This screening covers 12 crystals that contain tin. For each crystal, the density of states near the Fermi level and maximum atomic spin moment were computed at the PBEsol level using VASP 6.6.1.

| crystal | structure | DOS within 0.2 eV of the Fermi level (states/eV per atom) | max. spin moment of an atom (μB) |
|---|---|---|---|
| Pr2Ge2Sn | P4/mbm | 3.1 | 2.00 |
| Co3NiSn2 | Amm2 | 1.2 | 0.92 |
| Co3Au3Sn2 | Amm2 | 1.2 | 1.55 |
| Mn3Co3Sn2 | P-4m2 | 1.1 | 2.98 |
| V3Mn3Sn2 | P-6m2 | 0.9 | 1.52 |
| Fe6SiSn | R-3m | 0.7 | 2.49 |
| CrSn2 | P6_422 | 0.7 | 2.68 |
| Fe3Sn | P6_3/mmc | 0.7 | 2.21 |
| Co3Sn2Se2 | R-3m | 0.6 | 0.29 |
| TiSi2SnC2 | Imm2 | 0.5 | 0.67 |
| Sr2FeSnO6 | Fm-3m | 0.4 | 2.81 |
| V2SnPbO6 | Fm-3m | 0.3 | 0.30 |

No clear trend links the maximum atomic spin moment to the density of states near the Fermi level here.